Elastic constant C44 and elastic constant C12 of crystals of three elements

For 9 crystals of three elements I have computed the elastic constant C44 and elastic constant C12 with HSE06, using the unnamed code. The results are collected in the table below.

<table>
<tr><th>crystal</th><th>structure</th><th>C44 (GPa)</th><th>C12 (GPa)</th></tr>
<tr><td>Nb2VC3</td><td>P-3m1</td><td>248.2</td><td>170.35</td></tr>
<tr><td>Al2W3Mo3</td><td>R32</td><td>166.2</td><td>157.45</td></tr>
<tr><td>Al2NiRh</td><td>Heusler</td><td>112.4</td><td>203.70</td></tr>
<tr><td>TaW2Mo</td><td>Heusler</td><td>104.0</td><td>179.32</td></tr>
<tr><td>CdSnO3</td><td>R3c</td><td>80.7</td><td>153.04</td></tr>
<tr><td>ZnSnO3</td><td>R3c</td><td>79.1</td><td>156.06</td></tr>
<tr><td>ZrTiCu</td><td>P4/nmm</td><td>49.9</td><td>107.20</td></tr>
<tr><td>NbVN2</td><td>P3m1</td><td>42.9</td><td>200.36</td></tr>
<tr><td>Ti3SnC</td><td>Pm-3m</td><td>2.8</td><td>193.98</td></tr>
</table>

I have looked for a pattern linking elastic constant C12 and elastic constant C44 in these data and found none that is clear.